Calculations with TPSS in VASP supplied the mean nearest-neighbour distance and density of states near the Fermi level shown here for 17 crystals of space group P-3m1.

| crystal | mean nearest-neighbour distance (Å) | DOS within 0.2 eV of the Fermi level (states/eV per atom) |
|---|---|---|
| CaZn2Sb2 | 2.80 | 0.03 |
| Hf2TeN2 | 2.34 | 0.12 |
| Ge3C | 2.12 | 0.13 |
| SrAl2Si2 | 2.66 | 0.13 |
| Al3Pt2 | 2.53 | 0.17 |
| In3Pt2 | 2.75 | 0.24 |
| HfMoN2 | 2.23 | 0.27 |
| ZrMoN2 | 2.23 | 0.30 |
| Zr2HfN3 | 2.27 | 0.31 |
| Si2Sn | 2.46 | 0.31 |
| In4Au3Sn2 | 2.87 | 0.36 |
| LaAl2Ge2 | 2.68 | 0.37 |
| InPdSn2 | 2.77 | 0.40 |
| TaNb2CN2 | 2.20 | 0.43 |
| CaSn2Sb2 | 3.10 | 0.54 |
| Nb2VCN2 | 2.15 | 0.61 |
| CrMoN2 | 2.07 | 0.67 |

Values of density of states near the Fermi level range from 0.03 states/eV per atom for CaZn2Sb2 up to 0.67 states/eV per atom for CrMoN2. Here, mean nearest-neighbour distance and density of states near the Fermi level show no consistent connection. For CaZn2Sb2 and InPdSn2, the mean nearest-neighbour distance hardly differs (2.80 Å against 2.77 Å), while the density of states near the Fermi level does (0.03 states/eV per atom against 0.40 states/eV per atom).